# Values of distance to the site's neighbours, change in volume per atom, density of states near the Fermi level and substitution energy obtained for nickel-doped crystals

This section records the distance to the site's neighbours, change in volume per atom, density of states near the Fermi level and substitution energy calculated for 11 nickel-doped crystals. All values came from PBEsol calculations carried out in VASP 6.6.1.

<table>
<tr><th>crystal</th><th>crystal structure</th><th>defect</th><th>mean distance to neighbours (Å)</th><th>change in volume (%)</th><th>DOS within 0.4 eV of the Fermi level (states/eV per atom)</th><th>substitution energy (eV)</th></tr>
<tr><td>Al3Pt2</td><td>P-3m1</td><td>Ni-doped, cell of 30 atoms</td><td>2.63</td><td>-1.10</td><td>0.197</td><td>1.084</td></tr>
<tr><td>Al3Ir</td><td>Cu3Au type</td><td>Ni-doped, cell of 32 atoms</td><td>2.70</td><td>-0.39</td><td>0.296</td><td>1.007</td></tr>
<tr><td>PdPtSi</td><td>I-4m2</td><td>Ni-doped, +3% biaxial strain in the (001) plane, cell of 24 atoms</td><td>2.67</td><td>-0.64</td><td>0.375</td><td>0.883</td></tr>
<tr><td>BaAl9Fe2</td><td>P6/mmm</td><td>Ni-doped, cell of 24 atoms</td><td>2.48</td><td>-0.12</td><td>0.423</td><td>-0.738</td></tr>
<tr><td>Co9S8</td><td>Fm-3m</td><td>Ni-doped, cell of 34 atoms</td><td>2.34</td><td>1.10</td><td>0.435</td><td>0.457</td></tr>
<tr><td>ZrCo2Si2</td><td>I4/mmm</td><td>Ni-doped, cell of 25 atoms</td><td>2.24</td><td>0.16</td><td>0.593</td><td>0.085</td></tr>
<tr><td>CsCo2As2</td><td>I4/mmm</td><td>Ni-doped, cell of 25 atoms</td><td>2.32</td><td>0.35</td><td>0.614</td><td>0.264</td></tr>
<tr><td>FeCo</td><td>CsCl type</td><td>Ni-doped, cell of 32 atoms</td><td>2.46</td><td>-0.38</td><td>0.761</td><td>0.149</td></tr>
<tr><td>LiPt7</td><td>Fm-3m</td><td>Ni-doped, cell of 32 atoms</td><td>2.70</td><td>-0.85</td><td>0.992</td><td>0.208</td></tr>
<tr><td>TaCo2</td><td>cubic Laves</td><td>Ni-doped, cell of 24 atoms</td><td>2.35</td><td>0.09</td><td>1.373</td><td>0.001</td></tr>
<tr><td>Rh</td><td>fcc</td><td>Ni-doped, cell of 27 atoms</td><td>2.66</td><td>-0.68</td><td>1.415</td><td>0.277</td></tr>
</table>

The table showed a tendency for the change in volume per atom to be smaller in crystals where the distance to the site's neighbours was larger. Compared with Ni-doped Al3Pt2, Ni-doped Al3Ir had a larger distance to the site's neighbours, 2.70 Å against 2.63 Å, and yet a larger change in volume per atom, -0.39 % against -1.10 %, contrary to the tendency. The defects carried no charge, and their energies were taken relative to the pure elements with which atoms were exchanged.